For 11 crystals that contain scandium, the band gaps were calculated with PBEsol using GPAW. The results are collected in the following table. All calculations start from geometries relaxed with r2SCAN. The mean atomic mass is derived from the formula alone and does not come from the calculations.

<table>
<tr><th>crystal</th><th>structure</th><th>mean atomic mass (u)</th><th>band gap (eV)</th></tr>
<tr><td>CsScI4</td><td>Cmmm</td><td>114.2</td><td>1.5</td></tr>
<tr><td>ScTe</td><td>NiAs type</td><td>86.3</td><td>0.0</td></tr>
<tr><td>Sc2Ga8Cu</td><td>P4/mmm</td><td>64.7</td><td>0.0</td></tr>
<tr><td>ScAlBi2O6</td><td>P4/mmm</td><td>58.6</td><td>0.8</td></tr>
<tr><td>ScTaO4</td><td>Cmc2_1</td><td>48.3</td><td>3.4</td></tr>
<tr><td>NaScW2O8</td><td>I-4</td><td>47.0</td><td>3.2</td></tr>
<tr><td>ScCuS2</td><td>P3m1</td><td>43.2</td><td>0.8</td></tr>
<tr><td>ScInO3</td><td>Pna2_1</td><td>41.6</td><td>2.7</td></tr>
<tr><td>Sc2TiSnO7</td><td>Cm</td><td>33.5</td><td>4.1</td></tr>
<tr><td>Sc2GeO5</td><td>C2/c</td><td>30.3</td><td>4.2</td></tr>
<tr><td>Sc2O3</td><td>R-3c</td><td>27.6</td><td>4.1</td></tr>
</table>

A larger band gap generally goes together with a lower mean atomic mass in this table. CsScI4 and Sc2Ga8Cu run against this tendency. CsScI4 has the larger band gap of the two (1.5 eV against 0.0 eV), yet its mean atomic mass is higher (114.2 u against 64.7 u).

Calculations of this kind do not establish whether all of these crystals can be made, and some of them exist only on paper.